This memo covers 11 crystals of space group Immm that contain nitrogen. Their volume per atom and lattice parameter c come from PBEsol calculations run in CP2K 2026.2 and are given in the table that follows.

```
crystal   volume per atom (Å³)  c (Å)
Sc3S2N                   15.13  10.80
La2TaN3O                 14.63  12.83
Y2TaN3O                  13.31  12.22
Sc3SN2                   13.14  10.03
Lu2TaN3O                 12.93  12.00
Sc2TaN3O                 12.37  11.48
TaAl2N3O                 11.92  10.69
Nb3CN2                   10.74   9.44
Sc2GaN3                  10.72   9.23
Sc2AlN3                  10.36   9.17
HfTi2CN2                 10.32   9.18
```

The largest lattice parameter c in the table belongs to La2TaN3O, and the smallest lattice parameter c belongs to Sc2AlN3. The table shows a positive tendency between lattice parameter c and volume per atom. A larger lattice parameter c mostly comes with a larger volume per atom.

When Y2TaN3O and Sc3S2N are compared, the tendency is reversed: Y2TaN3O has the larger lattice parameter c, 12.22 Å against 10.80 Å, yet its volume per atom is smaller, 13.31 Å³ against 15.13 Å³. The series Sc2TaN3O 11.48 Å, Y2TaN3O 12.22 Å, La2TaN3O 12.83 Å replaces a single element by the next one down its group, and each replacement raises the lattice parameter c.